**Values of densities of states near the Fermi level in crystals of the Cu3Au type**

For 13 crystals of the Cu3Au type, the densities of states near the Fermi level given below were calculated with PBE using FLEUR. The crystal structures were relaxed beforehand with PBEsol. The mean atomic mass is not a calculated result but follows directly from the chemical formula.

```
crystal,DOS within 0.2 eV of the Fermi level (states/eV per atom),mean atomic mass (u)
Fe3Pt,1.13,90.65
FePt3,1.10,160.27
FeCo3,1.05,58.16
AgPt3,0.87,173.28
PdMo3,0.82,98.57
Fe3Ge,0.71,60.04
LuPt3,0.68,190.05
NiCu3,0.53,62.33
NbCd3,0.42,107.53
Mg3Sn,0.40,47.91
Mg3Bi,0.38,70.47
Cd3Pd,0.30,110.91
Pt3Pb,0.28,198.11
```

The density of states near the Fermi level does not follow the mean atomic mass in any evident manner here.